The table below gives the density and Fermi velocity of 13 crystals of space group R3m, calculated with PBE+D3(BJ) in VASP.

```
crystal  density (g/cm³)  mean Fermi velocity (×10⁵ m/s)
MgCrPCl             3.17                             2.6
ZnSiCS              3.70                             3.4
VS2                 3.93                             2.1
NbPCl               4.32                             2.7
GeSnSbP             4.81                             5.5
AlAuNCl             5.90                             2.1
ZrTeSe              6.10                             2.2
SnTeS               6.11                             6.3
AlAuPCl             6.28                             4.6
Hg2PCl              6.82                             3.7
NbSbF               6.86                             5.0
NbTe2               7.62                             2.5
InAuNF              9.31                             1.9
```

In this table, the Fermi velocity and the density show no clear relation to each other. Of all entries, MgCrPCl shows the lowest density, 3.17 g/cm³, while InAuNF shows the highest, 9.31 g/cm³.